Calculated density and volume per atom of crystals of space group I4/mmm

To get a feel for how such data can be read, we start from a table of 11 crystals of space group I4/mmm. Their density and volume per atom were calculated with BLYP in VASP. One column needs no calculation at all: the mean atomic mass comes straight from the formula of each crystal.

| crystal | density (g/cm³) | volume per atom (Å³) | mean atomic mass (u) |
|---|---|---|---|
| H | 0.1 | 15.79 | 1 |
| Mg | 1.7 | 23.68 | 24 |
| SiO2 | 1.8 | 18.03 | 20 |
| Rb3Ba | 1.8 | 88.46 | 98 |
| Sc | 3.0 | 25.00 | 45 |
| I | 5.0 | 41.89 | 127 |
| BaO2 | 5.2 | 18.15 | 56 |
| Cu3O2 | 5.7 | 12.96 | 45 |
| TlF | 7.7 | 24.22 | 112 |
| WSi2 | 9.2 | 14.37 | 80 |
| Ta3Cu | 14.2 | 17.68 | 152 |

The mean atomic mass and the density generally go up together here: where the mean atomic mass is higher, the density is usually higher too. Not every pair follows the trend, however. Rb3Ba has a higher mean atomic mass than Cu3O2, with 98 u compared with 45 u, but its density of 1.8 g/cm³ is lower than the 5.7 g/cm³ of Cu3O2.

Comparing Rb3Ba and Cu3O2, we find that Rb3Ba has the heavier atoms but still the lower density. Density is the mean atomic mass divided by the volume per atom, and the volume per atom of Rb3Ba is 88.46 Å³, compared with 12.96 Å³ for Cu3O2. That difference in volume explains the result. The tendency also fails for I compared with WSi2. Here I is the crystal with the higher mean atomic mass (127 u versus 80 u), and still its density is lower, since it comes to 5.0 g/cm³, whereas WSi2 has 9.2 g/cm³. The heavier atoms of I would, on their own, make it denser than WSi2. They are, however, spread over more space, 41.89 Å³ per atom compared with 14.37 Å³, and since density is mean atomic mass over volume per atom, this is why I ends up the less dense crystal.